Films that contain indium compared by surface energy and mean nearest-neighbour distance

For 13 films that contain indium we calculated the surface energy and mean nearest-neighbour distance with WC, using SIESTA 5.4.2. The results are collected in the table below.

| crystal | crystal structure | film | surface energy (J/m²) | mean nearest-neighbour distance (Å) |
|---|---|---|---|---|
| AgInTe2(11-20) | R3m | 7.0 Å | 0.269 | 2.7521 |
| InBP2(11-20) | R3m | 7.4 Å | 0.269 | 2.1063 |
| AlInSbN(11-20) | P3m1 | 7.8 Å | 0.283 | 2.1233 |
| InBi(110) | zinc blende | 7.3 Å | 0.367 | 2.9300 |
| In2SbAs(11-20) | R3m | 4.5 Å | 0.400 | 2.6718 |
| In2PN(11-20) | P3m1 | 3.9 Å | 0.503 | 2.1835 |
| GaInBi2(11-20) | R-3m | 6.4 Å | 0.508 | 2.9117 |
| CuInS2(110) | I-42d | 5.9 Å | 0.553 | 2.2995 |
| AlInAs2(11-20) | R3m | 4.2 Å | 0.561 | 2.4790 |
| In3As2N(100) | Imm2 | 8.0 Å | 0.579 | 2.3144 |
| GaIn2P3(100) | I-4m2 | 4.0 Å | 0.617 | 2.4233 |
| ScInN2(110) | P4/mmm | 6.8 Å | 1.114 | 2.2346 |
| In2O3(0001) | R-3c | 7.3 Å | 1.157 | 2.0874 |

Of the crystals listed, InBi(110) has the largest mean nearest-neighbour distance (2.9300 Å) and In2O3(0001) has the smallest mean nearest-neighbour distance (2.0874 Å). There is no clear connection here between mean nearest-neighbour distance and surface energy. InBP2(11-20) and In2O3(0001) have nearly the same mean nearest-neighbour distance (2.1063 Å and 2.0874 Å), but clearly different surface energy: 0.269 J/m² against 1.157 J/m².